## Computed mean nearest-neighbour distance, elastic constant C11, elastic constant C12 and elastic constant C44 of crystals that contain lithium

We calculated the mean nearest-neighbour distance, elastic constant C11, elastic constant C12 and elastic constant C44 of 13 crystals that contain lithium with PET-OMAD-S. The calculations were run in UPET, and the results are collected in the table below.

| crystal | mean nearest-neighbour distance (Å) | C11 (GPa) | C12 (GPa) | C44 (GPa) |
|---|---|---|---|---|
| LiPtClO6 (P312) | 1.81 | 271.54 | 126 | 5.10 |
| NaLiAsPN4 (I-4) | 1.83 | 226.89 | 35 | 93.07 |
| LiPd2Si (Heusler) | 2.54 | 164.37 | 147 | 78.21 |
| LiGa2Ir (Heusler) | 2.60 | 137.57 | 123 | 81.02 |
| Na2LiCuSe2 (P-6m2) | 2.63 | 97.63 | 39 | 16.14 |
| LiZn2Au (Heusler) | 2.65 | 92.60 | 89 | 62.91 |
| Li3MgAl4 (P-4m2) | 2.78 | 84.67 | 13 | 25.25 |
| Li2GaAu (F-43m) | 2.66 | 81.38 | 60 | 55.33 |
| LiGaS2 (I-42d) | 2.31 | 64.66 | 29 | 32.98 |
| LiAg (I4_1/amd) | 2.77 | 61.25 | 40 | 36.85 |
| LiPb (CsCl type) | 3.04 | 50.46 | 25 | 13.37 |
| LiZn2Al2 (P4/nmm) | 2.58 | 47.13 | 69 | 24.83 |
| Li2HgSn (F-43m) | 2.91 | 41.84 | 42 | 31.83 |

The largest mean nearest-neighbour distance in the table belongs to LiPb (3.04 Å). The smallest mean nearest-neighbour distance belongs to LiPtClO6 (1.81 Å). Broadly, the mean nearest-neighbour distance moves against the elastic constant C11: a higher elastic constant C11 mostly goes with a smaller mean nearest-neighbour distance. One exception is Li3MgAl4. Its elastic constant C11 is higher than that of LiZn2Al2 (84.67 GPa against 47.13 GPa), yet its mean nearest-neighbour distance is larger (2.78 Å against 2.58 Å).